Cobalt-doped crystals that contain sulfur: distance to the site's neighbours, change in volume per atom and maximum gap near the Fermi level

Each row is one of 6 cobalt-doped crystals that contain sulfur, with its calculated distance to the site's neighbours, change in volume per atom and maximum gap near the Fermi level. The method was r2SCAN+rVV10, and the program was the unnamed code.

```
crystal	crystal structure	defect	mean distance to neighbours (Å)	change in volume (%)	max. gap near the Fermi level (eV)
SnS2	CdI2 type	Co-doped, cell of 27 atoms	2.31	-5.344	1.44
HfS2	CdI2 type	Co-doped, cell of 27 atoms	2.36	-3.955	1.24
Cu2ZnSnS4	I-4	Co-doped, cell of 40 atoms	2.24	-1.952	0.45
S	P3_221	Co-doped, cell of 27 atoms	2.21	-1.169	0.71
Sb2S3	Pnma	Co-doped, cell of 40 atoms	2.27	-1.127	0.88
ZnS	R3m	Co-doped, cell of 30 atoms	2.29	-0.338	1.74
```

Sort the rows by maximum gap near the Fermi level, and the distance to the site's neighbours mostly rises along with it. Compare Co-doped ZnS with Co-doped HfS2. The maximum gap near the Fermi level is 1.74 eV for Co-doped ZnS and 1.24 eV for Co-doped HfS2. The distance to the site's neighbours is 2.29 Å and 2.36 Å. So Co-doped ZnS has the larger maximum gap near the Fermi level and yet the smaller distance to the site's neighbours. The maximum gap near the Fermi level ranges from 0.45 eV for Co-doped Cu2ZnSnS4 to 1.74 eV for Co-doped ZnS.